Point defects in crystals that contain oxygen: maximum gap near the Fermi level and maximum atomic spin moment

The table below lists the maximum gap near the Fermi level and maximum atomic spin moment of 9 point defects in crystals that contain oxygen. All values were calculated with PBEsol in ABINIT.

| crystal | crystal structure | defect | max. gap near the Fermi level (eV) | max. spin moment of an atom (μB) |
|---|---|---|---|---|
| CeO2 | fluorite | Ce vacancy, cell of 23 atoms | 1.7 | 0.33 |
| AlGaO3 | R3m | Ga vacancy (6-fold site), cell of 39 atoms | 2.2 | 0.37 |
| CaCdMo2O8 | I-4 | Ta-doped, cell of 24 atoms | 2.5 | 0.10 |
| ScZnGaO4 | R3m | Zn vacancy, cell of 27 atoms | 2.5 | 0.37 |
| Si3GeO8 | C2/m | 4.17% N | 2.8 | 0.39 |
| ScAl3O6 | R3 | Ge-doped, cell of 40 atoms | 2.9 | 0.33 |
| NaHO | P2_1/m | F interstitial, cell of 25 atoms | 3.7 | 0.18 |
| Li2SiO3 | Cmc2_1 | Si vacancy, cell of 35 atoms | 4.1 | 0.88 |
| BeO | P4_2/mnm | Ga-doped, cell of 32 atoms | 4.6 | 0.24 |

The maximum gap near the Fermi level did not follow the maximum atomic spin moment in any recognizable way among these crystals. The maximum atomic spin moment ranged from 0.10 μB for Ta-doped CaCdMo2O8 to 0.88 μB for the Si vacancy in Li2SiO3.